### Calculated densities of states near the Fermi level of crystals that contain gold

Listed here are 6 crystals that contain gold with their densities of states near the Fermi level. The values were calculated with PBE+D4, using CP2K 2026.2. The geometries were taken from an earlier relaxation with PBE+D3(BJ). The mean atomic mass is not a calculated result but follows directly from the formula.

| crystal | structure | DOS within 0.2 eV of the Fermi level (states/eV per atom) | mean atomic mass (u) |
|---|---|---|---|
| In3Au | P6_3/mmc | 0.4 | 135 |
| AuBiSeS | R3m | 0.3 | 129 |
| AuSbSeS | R3m | 0.7 | 107 |
| GaAuSeS | R3m | 0.2 | 94 |
| AlAuSeS | R3m | 0.1 | 84 |
| AuO2 | Cmcm | 0.8 | 76 |

No crystal in the table exceeds the density of states near the Fermi level of AuO2, which is 0.8 states/eV per atom, and none falls below that of AlAuSeS, which is 0.1 states/eV per atom. The values give no sign of a systematic link between the density of states near the Fermi level and the mean atomic mass.